Computed maximum zone-centre phonon frequency without LO shift, elastic constant C12 and transverse speed of sound of selected crystals of two elements

The data set contains 11 crystals of two elements. For each, the maximum zone-centre phonon frequency without LO shift, elastic constant C12 and transverse speed of sound were calculated with PBE, using the unnamed plane-wave code.

| crystal | structure | max. phonon at Γ, no LO shift (cm⁻¹) | C12 (GPa) | transverse speed of sound (km/s) |
|---|---|---|---|---|
| SiO2 | P4_12_12 | 1166.29 | 2.7 | 4.35 |
| InSb | zinc blende | 163.81 | 28.0 | 1.88 |
| GaSb | zinc blende | 208.97 | 31.1 | 2.33 |
| GaP | wurtzite | 354.56 | 46.9 | 3.55 |
| Mn2Pd | P-3m1 | 253.34 | 54.8 | 2.56 |
| BaO2 | I4/mmm | 876.52 | 55.8 | 2.51 |
| PdSe2 | Pa-3 | 210.47 | 77.3 | 1.55 |
| InN | zinc blende | 432.13 | 102.6 | 2.79 |
| V2Mo | cubic Laves | 434.87 | 157.9 | 3.18 |
| Rh2O3 | R-3c | 589.30 | 176.0 | 3.58 |
| VN | WC type | 582.78 | 187.5 | 6.44 |

The maximum zone-centre phonon frequency without LO shift ranges from 163.81 cm⁻¹ for InSb to 1166.29 cm⁻¹ for SiO2. In general, a higher maximum zone-centre phonon frequency without LO shift is accompanied by a higher transverse speed of sound, with some exceptions. BaO2 and GaP run against the tendency: with a maximum zone-centre phonon frequency without LO shift of 876.52 cm⁻¹ against 354.56 cm⁻¹, BaO2 has the higher maximum zone-centre phonon frequency without LO shift, whereas its transverse speed of sound, 2.51 km/s against 3.55 km/s, is lower. Rh2O3 and VN differ little in the maximum zone-centre phonon frequency without LO shift, at 589.30 cm⁻¹ and 582.78 cm⁻¹, but their transverse speed of sound, 3.58 km/s and 6.44 km/s, is distinctly different. Of the crystals listed, 3 contain oxygen. Their mean maximum zone-centre phonon frequency without LO shift is 877.37 cm⁻¹, against 330.12 cm⁻¹ for the remainder.